## The ionisation energy, band gap and electron affinity of films with (100) faces

Here we collect the ionisation energy, band gap and electron affinity of 9 films with (100) faces. Every value was calculated with PBEsol, using GPAW 26.7.0.

```
crystal        crystal structure              film  ionisation energy (eV)  band gap (eV)  electron affinity (eV)
In2TeS(100)               Pmn2_1             6.3 Å                     5.0           0.18                    4.80
GaIn2Sb3(100)              I-4m2             4.5 Å                     4.8           0.74                    4.05
Si3Sn(100)                Pmn2_1  10.1 Å, H-capped                     4.6           0.91                    3.69
Si3GeSn2(100)              I-4m2   6.2 Å, H-capped                     4.6           0.98                    3.62
SiGe(100)                   Pmma   9.8 Å, H-capped                     4.5           0.99                    3.51
In3AsP2(100)               I-4m2             8.4 Å                     5.1           1.08                    4.01
Ag2GeS3(100)              Cmc2_1             5.8 Å                     5.7           1.48                    4.21
ZrTiO4(100)                 Pmma             5.8 Å                     6.5           2.20                    4.26
SrHfO3(100)               I4/mcm             8.6 Å                     6.0           3.70                    2.31
```

Of all the crystals in the table, SrHfO3(100) has the largest band gap at 3.70 eV, while In2TeS(100) has the smallest band gap at 0.18 eV. The band gap and the ionisation energy mostly go up together in this table: a larger band gap usually comes with a higher ionisation energy. SiGe(100) goes against this: its band gap is larger than that of In2TeS(100) (0.99 eV against 0.18 eV), yet its ionisation energy is lower (4.5 eV against 5.0 eV). The 3 crystals that contain indium have a mean band gap of 0.67 eV. The others average 1.71 eV.